Carbon-doped crystals and their change in volume per atom and distance to the site's neighbours

The change in volume per atom and distance to the site's neighbours of 10 carbon-doped crystals follow. They were calculated with GPAW, using PBEsol.

```
crystal	crystal structure	defect	change in volume (%)	mean distance to neighbours (Å)
Si3Ge3N8	R3	C-doped, cell of 28 atoms	1.113	1.87
VF2	P4_2/mnm	C-doped, +0.5% biaxial strain in the (001) plane, cell of 24 atoms	-2.212	1.88
Ge3N4	P6_3/m	C-doped, cell of 28 atoms	1.217	1.91
Si5Ge3	R3m	C-doped, cell of 32 atoms	-4.005	2.04
Si5Ge6Sn	P3m1	C-doped, cell of 48 atoms	-2.584	2.04
SiGe7	Amm2	C-doped, cell of 32 atoms	-3.875	2.08
Si3Ge4Sn	Pmm2	C-doped, cell of 32 atoms	-3.814	2.11
MoN	P6_3mc	C-doped, cell of 32 atoms	0.212	2.15
HfN	rock salt	C-doped, cell of 32 atoms	0.473	2.24
ScInN2	P4/mmm	C-doped, cell of 32 atoms	0.506	2.28
```

Sorting by change in volume per atom gives no clear order in the distance to the site's neighbours. Of the crystals listed, 6 contain germanium. Mean distance to the site's neighbours: 2.01 Å. Mean for the remainder: 2.14 Å.